Each of the 7 films with (101) faces below appears with its density of states near the Fermi level and work function. The values come from calculations with PBEsol in GPAW. The crystal structures rest on a relaxation with PBE, carried out before the present calculations.

```
crystal        crystal structure    film  DOS within 0.2 eV of the Fermi level (states/eV per atom)  work function (eV)
ZrH(101)                P4_2/mmc   8.2 Å                                                      0.870                 4.0
Hf2Ga(101)                I4/mcm   4.2 Å                                                      1.265                 4.0
RhPb2(101)                I4/mcm   8.9 Å                                                      0.621                 4.1
BaRu2As2(101)             I4/mmm  11.9 Å                                                      0.679                 4.2
KFe2As2(101)              I4/mmm   3.6 Å                                                      0.655                 4.3
AgAu(101)                 P4/mmm  12.0 Å                                                      0.286                 4.9
Ni2B(101)                 I4/mcm   8.1 Å                                                      0.634                 5.0
```

The table shows a tendency for the density of states near the Fermi level to decrease as the work function increases. Compare KFe2As2(101) with RhPb2(101): the work function of KFe2As2(101), 4.3 eV, exceeds that of RhPb2(101), 4.1 eV, yet the density of states near the Fermi level of KFe2As2(101), 0.655 states/eV per atom, is higher than the 0.621 states/eV per atom of RhPb2(101).